In this round I calculated transverse speed of sound and mean nearest-neighbour distance for 13 crystals that contain gallium using MACE 0.3.16 with MACE-MPA-0, and I list the values here.

| crystal | transverse speed of sound (km/s) | mean nearest-neighbour distance (Å) |
|---|---|---|
| Cr3GaN (Pm-3m) | 3.251 | 2.07 |
| Ga2In3AsN4 (R3m) | 2.584 | 2.14 |
| AlGa2InSb4 (Cm) | 2.147 | 2.70 |
| Al2GaIn3As6 (P-4m2) | 2.309 | 2.54 |
| Nb2Al5Ga (C222) | 4.625 | 2.67 |
| ScGa2BiO6 (R3) | 2.881 | 2.02 |
| Sc2GaAuGe2 (Pmm2) | 1.960 | 2.67 |
| GaP (NiAs type) | 2.454 | 2.58 |
| GaAuTe2 (R3m) | 1.223 | 2.69 |
| Al3Ga4As6P (I-4m2) | 2.882 | 2.46 |
| Sr2GaAgO4 (P4/mmm) | 2.474 | 2.16 |
| Ga4SiPb (R3m) | 0.988 | 2.73 |
| GaFe2B2 (Cmmm) | 3.680 | 2.00 |

- Ga4SiPb comes out with the largest mean nearest-neighbour distance in the table, 2.73 Å, while the smallest mean nearest-neighbour distance, 2.00 Å, belongs to GaFe2B2.
- On the whole, a smaller mean nearest-neighbour distance is mostly found in the crystals whose transverse speed of sound is higher.
- The trend does not hold for Nb2Al5Ga and Ga2In3AsN4. Although the transverse speed of sound of Nb2Al5Ga is higher (4.625 km/s compared with 2.584 km/s), its mean nearest-neighbour distance of 2.67 Å is larger than the 2.14 Å of Ga2In3AsN4.
- ScGa2BiO6 and Al3Ga4As6P have nearly the same transverse speed of sound (2.881 km/s and 2.882 km/s), yet their mean nearest-neighbour distance differs clearly, at 2.02 Å against 2.46 Å.